For 12 boron-doped crystals, the substitution energy and change in volume per atom were calculated with PBEsol. The calculations were run in the unnamed code, and the results are collected in the table below.

| crystal | crystal structure | defect | substitution energy (eV) | change in volume (%) |
|---|---|---|---|---|
| GaN | zinc blende | B-doped, cell of 32 atoms | 0.10 | -3.706 |
| Si13Sn | R3 | B-doped, cell of 28 atoms | 0.76 | -3.162 |
| SiGe2Sn | R3m | B-doped, cell of 32 atoms | 1.12 | -2.740 |
| WSiC2 | R3m | B-doped, cell of 28 atoms | 1.25 | -2.367 |
| Si11Pb | P3m1 | B-doped, cell of 48 atoms | 0.52 | -1.743 |
| Ta4NbC4 | I4/m | B-doped, cell of 36 atoms | 0.31 | 0.540 |
| TaCr3CN3 | P3m1 | B-doped, cell of 32 atoms | 0.54 | 0.590 |
| Hf2TiC3 | I4/mmm | B-doped, cell of 30 atoms | 1.21 | 0.671 |
| Ti3AlC | Pm-3m | B-doped, cell of 35 atoms | 1.16 | 0.906 |
| MgSiO3 | Cmcm | B-doped, cell of 60 atoms | 5.07 | 1.014 |
| Ti8C5 | R-3m | B-doped, cell of 26 atoms | 1.26 | 1.285 |
| BaO2 | I4/mmm | B-doped, cell of 24 atoms | 3.11 | 3.431 |

Where the change in volume per atom is larger, the substitution energy is mostly higher too. The tendency does not hold for B-doped Ta4NbC4 and B-doped Si13Sn: B-doped Ta4NbC4 has the larger change in volume per atom, 0.540 % against -3.162 %, but a lower substitution energy, 0.31 eV against 0.76 eV.

The defect energies are for neutral defects. They refer to atoms exchanged with the pure elements.